Using PBE in the unnamed code, we calculated the density, minimum optical phonon frequency and maximum zone-centre phonon frequency without LO shift of 10 crystals that contain sulfur, and the results are listed below.

<table>
<tr><th>crystal</th><th>density (g/cm³)</th><th>min. optical phonon at Γ (cm⁻¹)</th><th>max. phonon at Γ, no LO shift (cm⁻¹)</th></tr>
<tr><td>ZnS (wurtzite)</td><td>4.0</td><td>70.2</td><td>321.26</td></tr>
<tr><td>Zn3CdSeS3 (Cm)</td><td>4.5</td><td>52.0</td><td>305.79</td></tr>
<tr><td>MgPbS2 (I4/mcm)</td><td>5.5</td><td>-55.0</td><td>340.09</td></tr>
<tr><td>HgPbS2 (P-4m2)</td><td>6.2</td><td>23.6</td><td>237.05</td></tr>
<tr><td>TiZnCu2S4 (I-4)</td><td>4.0</td><td>75.1</td><td>389.33</td></tr>
<tr><td>ZnPbS2 (I4/mcm)</td><td>6.5</td><td>-48.8</td><td>301.38</td></tr>
<tr><td>Ca4NbBiS8 (C2/m)</td><td>3.3</td><td>-212.5</td><td>359.84</td></tr>
<tr><td>ZnHgTeS (P-4m2)</td><td>6.3</td><td>14.0</td><td>250.34</td></tr>
<tr><td>KBiS2 (R-3m)</td><td>4.6</td><td>63.4</td><td>243.39</td></tr>
<tr><td>CdHgS2 (Pmn2_1)</td><td>5.9</td><td>24.8</td><td>268.53</td></tr>
</table>

There is a general tendency for the density to be lower in crystals whose maximum zone-centre phonon frequency without LO shift is higher. Counterexample: ZnPbS2, maximum zone-centre phonon frequency without LO shift 301.38 cm⁻¹, density 6.5 g/cm³, against KBiS2, maximum zone-centre phonon frequency without LO shift 243.39 cm⁻¹, density 4.6 g/cm³. The maximum zone-centre phonon frequency without LO shift is higher for ZnPbS2, the density higher. The table spans density values from 3.3 g/cm³ for Ca4NbBiS8 up to 6.5 g/cm³ for ZnPbS2. Negative values in the phonon frequency table are imaginary frequencies. Where they appear, the structure is not stable as given.